Using the unnamed code with r2SCAN+SOC, the mean nearest-neighbour distance and density were calculated for 10 crystals that contain boron. The table shows the results. One column is not a calculated result: the mean atomic mass, which is fixed by the formula.

\begin{tabular}{lrrr}
\hline
crystal & mean atomic mass (u) & mean nearest-neighbour distance (Å) & density (g/cm³) \\
\hline
Al3BP4 (P-43m) & 26.96 & 2.173 & 2.47 \\
B4C (R-3m) & 11.05 & 1.615 & 2.49 \\
K2ScBO4 (F-43m) & 24.74 & 1.976 & 2.72 \\
ScAl2BN4 (P3m1) & 20.72 & 1.789 & 3.34 \\
GeB4 (R-3m) & 23.17 & 1.855 & 3.97 \\
Ga3BP3N (Cm) & 40.86 & 1.993 & 4.29 \\
Ga3BAs3N (Cm) & 57.34 & 2.041 & 5.41 \\
Ga3BSb3N (Cm) & 74.91 & 2.143 & 5.68 \\
In2BSb3 (P-3m1) & 100.95 & 2.916 & 6.83 \\
MoB (I4\_1/amd) & 53.38 & 2.090 & 8.61 \\
\hline
\end{tabular}

For the mean nearest-neighbour distance, the extremes are In2BSb3 at 2.916 Å and B4C at 1.615 Å. In most cases, a crystal with a larger mean nearest-neighbour distance also has a higher mean atomic mass. Compare Al3BP4 with Ga3BAs3N. The mean nearest-neighbour distance of Al3BP4 is larger (2.173 Å against 2.041 Å), while its mean atomic mass is lower (26.96 u against 57.34 u). Similar mean nearest-neighbour distance does not mean similar mean atomic mass. For Al3BP4 and Ga3BSb3N the mean nearest-neighbour distance is 2.173 Å and 2.143 Å, the mean atomic mass 26.96 u and 74.91 u. For Ga3BP3N 1.993 Å, Ga3BAs3N 2.041 Å, Ga3BSb3N 2.143 Å, where a single element moves down its group, the mean nearest-neighbour distance rises every time.